# Calculated values of density of states near the Fermi level and substitution energy across point defects in crystals that contain boron

For 9 point defects in crystals that contain boron, we calculated the density of states near the Fermi level and substitution energy with PBEsol, using the unnamed code, and the results are collected in the table below.

| crystal | crystal structure | defect | DOS within 0.4 eV of the Fermi level (states/eV per atom) | substitution energy (eV) |
|---|---|---|---|---|
| W2B | I4/mcm | Bi-doped, cell of 24 atoms | 0.51 | 5.08 |
| YB6 | Pm-3m | Al-doped, cell of 28 atoms | 0.14 | 3.40 |
| VB2 | P6/mmm | N-doped, cell of 24 atoms | 0.50 | 3.33 |
| NbB | Cmcm | C-doped, cell of 28 atoms | 0.26 | 1.51 |
| WB3 | R-3m | C-doped, cell of 32 atoms | 0.13 | 1.43 |
| TiB | Pnma | Sc-doped, cell of 32 atoms | 0.55 | 1.14 |
| B13C2 | R-3m | N-doped, cell of 60 atoms | 0.17 | 0.07 |
| Sc3B5As8 | Pm | Se-doped, cell of 32 atoms | 0.29 | -0.55 |
| ThWB4 | Cmmm | Ta-doped, cell of 24 atoms | 0.24 | -0.65 |

Within this table, the substitution energy and the density of states near the Fermi level show no clear relation to each other. Among these crystals, Bi-doped W2B has the highest substitution energy at 5.08 eV, while Ta-doped ThWB4 has the lowest at -0.65 eV.